# Table of calculated defect formation energy and density of states near the Fermi level for point defects in crystals that contain germanium

The defect formation energy and density of states near the Fermi level reported here for 8 point defects in crystals that contain germanium are calculated values. They were obtained with CP2K, using PBE.

| crystal | crystal structure | defect | defect formation energy (eV) | DOS within 0.4 eV of the Fermi level (states/eV per atom) |
|---|---|---|---|---|
| Si4GeSn3 | Cm | Sn-on-Ge antisite, cell of 32 atoms | 0.139 | 0.07 |
| TaW3Si7Ge | Cm | W vacancy (site 1 of 3), cell of 35 atoms | 3.458 | 0.24 |
| WGe2 | I4/mmm | W vacancy, cell of 26 atoms | 1.088 | 0.25 |
| CaZn4CdGe2 | R-3m | Zn-on-Ge antisite, cell of 32 atoms | 0.155 | 0.33 |
| GeSb2Te3Se | R3m | Sb interstitial, cell of 29 atoms | 1.495 | 0.44 |
| W2SiGe | Pmm2 | Si vacancy, cell of 31 atoms | 3.330 | 0.45 |
| Zr4ZnGeC2 | P-6m2 | C vacancy, cell of 31 atoms | 2.840 | 0.55 |
| Ti8Si7Ge | P2/m | Ge-on-Si antisite (site 2 of 5), cell of 32 atoms | 0.250 | 0.61 |

With 3.458 eV, the W vacancy in TaW3Si7Ge has the highest defect formation energy of all crystals in the table, whereas the defect formation energy of the Sn-on-Ge antisite in Si4GeSn3 is lowest, at 0.139 eV. Within this set, the defect formation energies and densities of states near the Fermi level show no evident correlation.